Calculated band gaps of crystals of space group R-3m

Calculations with LDA (VWN) in FLEUR provided the band gaps of 12 crystals of space group R-3m, which are listed in the table below. The geometries had been optimized with rVV10 prior to the calculations reported here. The mean atomic mass requires no calculation, since it is determined by the formula alone.

```
crystal     band gap (eV)  mean atomic mass (u)
C                    0.00                  12.0
GeBi2Te4             0.48                 143.0
Ga3Ge2               0.00                  70.9
Sc2GeTe4             0.68                  96.1
In3Ge2               0.00                  97.9
PbBi2Te2S2           0.25                 134.9
Sc2PbTe4             0.56                 115.4
CoCl2                0.00                  43.3
SnS2                 0.89                  60.9
PbAs2Te2S2           0.32                  96.6
Ge2Sn3               0.00                 100.3
GeSb2Te4             0.23                 118.1
```

The mean atomic mass and the band gap show no clear relation in this table. Of the crystals in the table, 6 contain tellurium. Their mean band gap is 0.42 eV, against 0.15 eV for the others. Although the mean atomic mass of Sc2GeTe4 (96.1 u) is close to that of PbAs2Te2S2 (96.6 u), their band gap differs clearly: 0.68 eV against 0.32 eV.

Band gaps calculated with LDA (VWN) are usually smaller than measured ones.